## Crystals that contain indium: density and volume per atom

Here are calculated values for 13 crystals that contain indium, covering density and volume per atom, obtained with LDA using CP2K. The mean atomic mass given in the table is derived from the formula alone.

| crystal | structure | density (g/cm³) | volume per atom (Å³) | mean atomic mass (u) |
|---|---|---|---|---|
| GaIn4Sb3As2 | Cm | 5.781 | 29.989 | 104.41 |
| GaIn4Sb2As3 | Cm | 5.757 | 28.765 | 99.73 |
| In7SbAs6 | I-4m2 | 5.728 | 28.474 | 98.22 |
| GaInTe2 | I4/mcm | 6.487 | 28.143 | 109.94 |
| Ga2InSb2As | Cm | 5.718 | 27.721 | 95.45 |
| In4AsP3 | Pmm2 | 5.095 | 25.548 | 78.39 |
| ScInTe2H2 | Pmm2 | 6.224 | 18.542 | 69.50 |
| InB3AsN3 | Pmm2 | 3.033 | 18.080 | 33.02 |
| GaIn2N3 | Imm2 | 6.840 | 13.813 | 56.90 |
| ScAlInN3 | P2_1 | 4.929 | 12.846 | 38.13 |
| YScIn2N4 | P1 | 7.009 | 12.424 | 52.44 |
| Sc2AlInN4 | C2/m | 5.638 | 10.593 | 35.97 |
| Al2InCuO4 | P-6m2 | 5.844 | 10.526 | 37.04 |

Of all the entries, GaIn4Sb3As2 shows the largest volume per atom (29.989 Å³) and Al2InCuO4 the smallest (10.526 Å³). Crystals with a higher mean atomic mass tend to have a larger volume per atom as well, though the trend is not strict. The trend breaks for YScIn2N4 relative to InB3AsN3, where a higher mean atomic mass (52.44 u rather than 33.02 u) comes with a volume per atom that is smaller, namely 12.424 Å³ rather than 18.080 Å³. Averaged over the 4 entries that contain antimony, the volume per atom is 28.737 Å³, while the remaining crystals average 16.724 Å³.